### Films with (11-20) faces compared by surface energy and mean nearest-neighbour distance

For 18 films with (11-20) faces we calculated the surface energy and mean nearest-neighbour distance with MACE-MPA-0, using MACE 0.3.16. The results are collected in the table below.

```
crystal,crystal structure,film,surface energy (J/m²),mean nearest-neighbour distance (Å)
ThPb(11-20),R-3m,5.2 Å,0.862,3.35
SnPbTeSe(11-20),R3m,6.7 Å,0.328,2.85
Pd2BiSb(11-20),P-6m2,6.3 Å,0.702,2.72
Ti(11-20),P6/mmm,9.0 Å,1.811,2.66
IrMo(11-20),WC type,9.6 Å,3.021,2.62
CdSnP2(11-20),R3m,6.2 Å,0.458,2.54
Al3Ni(11-20),R-3m,4.3 Å,1.221,2.51
GaInSbP(11-20),R3m,4.3 Å,0.269,2.48
Ga3In2As5(11-20),R3m,4.1 Å,0.433,2.48
MoP(11-20),WC type,9.6 Å,2.249,2.40
ZrNbC2(11-20),R-3m,9.6 Å,2.815,2.19
Li5NCl2(11-20),R-3m,5.4 Å,0.460,2.13
In2CO(11-20),R3m,3.7 Å,0.772,2.09
TiMoN2(11-20),P-6m2,8.5 Å,2.157,2.05
HfB2(11-20),P6/mmm,9.4 Å,3.007,1.99
GaInN2(11-20),P3m1,8.4 Å,1.186,1.98
Al2O3(11-20),R3m,6.0 Å,1.033,1.79
B2PN(11-20),P3m1,7.2 Å,0.382,1.64
```

The mean nearest-neighbour distance spans a range from 1.64 Å for B2PN(11-20) up to 3.35 Å for ThPb(11-20). Knowing the surface energy of a crystal in this set does not tell you much about its mean nearest-neighbour distance.